## Calculated lattice parameter c and mean nearest-neighbour distance for a set of crystals of space group C222_1

Listed below are 12 crystals of space group C222_1 together with their lattice parameter c and mean nearest-neighbour distance. These quantities were computed with SevenNet-l3i5, and the calculations were run in SevenNet 0.13.0. The mean atomic mass requires no calculation of the crystal, since it is fixed by the chemical formula.

\begin{tabular}{lrrr}
\hline
crystal & c (Å) & mean atomic mass (u) & mean nearest-neighbour distance (Å) \\
\hline
AlGaInP3 & 5.65 & 50.74 & 2.4220 \\
Al3SbAs2 & 5.92 & 58.76 & 2.5429 \\
SiCO4 & 6.37 & 17.35 & 1.4301 \\
Li2AlGaO4 & 6.39 & 21.82 & 1.8371 \\
In3Sb2As & 6.49 & 110.48 & 2.7646 \\
Li2GaInO4 & 6.60 & 32.80 & 1.9244 \\
SiGeO4 & 7.14 & 27.45 & 1.6546 \\
LaP3O9 & 7.51 & 28.91 & 1.5946 \\
SnSiO4 & 7.59 & 35.13 & 1.6925 \\
LaAs3O9 & 7.78 & 39.05 & 1.7546 \\
LaSb3O9 & 8.09 & 49.86 & 1.9235 \\
SiO2 & 8.39 & 20.03 & 1.6200 \\
\hline
\end{tabular}

The mean nearest-neighbour distance ranges from 1.4301 Å for SiCO4 to 2.7646 Å for In3Sb2As. The table shows a tendency for the mean atomic mass to increase along with the mean nearest-neighbour distance, such that crystals with a larger mean nearest-neighbour distance mostly have a higher mean atomic mass.

Li2AlGaO4 and LaP3O9 do not follow the tendency. The mean nearest-neighbour distance is 1.8371 Å for Li2AlGaO4 and 1.5946 Å for LaP3O9, so larger for Li2AlGaO4, while the mean atomic mass of Li2AlGaO4 (21.82 u) is lower than that of LaP3O9 (28.91 u). Descending one group of the periodic table in a single element gives the series LaP3O9 1.5946 Å, LaAs3O9 1.7546 Å, LaSb3O9 1.9235 Å, along which the mean nearest-neighbour distance increases throughout.